### Computed bulk modulus and minimum optical phonon frequency of crystals of space group R-3m

We calculated the bulk modulus and minimum optical phonon frequency of 18 crystals of space group R-3m with MACE-MPA-0. The calculations were run in MACE, and the results are collected in the table below.

| crystal | bulk modulus (GPa) | min. optical phonon at Γ (cm⁻¹) |
|---|---|---|
| Ni4CuPdSn2 | 153.10 | 72 |
| TiCrC2 | 276.14 | 151 |
| Nb4AlN5 | 291.43 | 58 |
| Ca3Zn2O5 | 127.98 | 69 |
| ErNbO2 | 260.05 | 93 |
| Co3Pd | 188.49 | 89 |
| Ti4FeCoIr2 | 182.28 | 89 |
| HfGeO4 | 218.76 | -84 |
| TiCo4W | 197.15 | 68 |
| Mg4Zn3O7 | 159.69 | 67 |
| CaZrSb2 | 50.78 | 110 |
| FeNi4Au2 | 166.44 | 40 |
| Al2FeCo4W | 238.11 | 101 |
| Fe4Pd | 161.47 | 142 |
| Cd4SnS5 | 67.82 | 43 |
| Ta2Al3Pt | 208.94 | 59 |
| Zn2GaIn3O8 | 138.52 | 76 |
| MgGa2Sb2 | 40.44 | 45 |

Among these crystals the bulk modulus is highest for Nb4AlN5 and lowest for MgGa2Sb2, with values of 291.43 GPa and 40.44 GPa. No clear connection between the bulk modulus and the minimum optical phonon frequency can be seen in these data. A mean bulk modulus of 246.16 GPa is found for the 3 crystals that contain aluminium, against 159.27 GPa for all other crystals in the table. When checking the phonon frequencies below, look first for negative entries. Each of them marks an imaginary frequency, which means the structure is not stable in the form listed.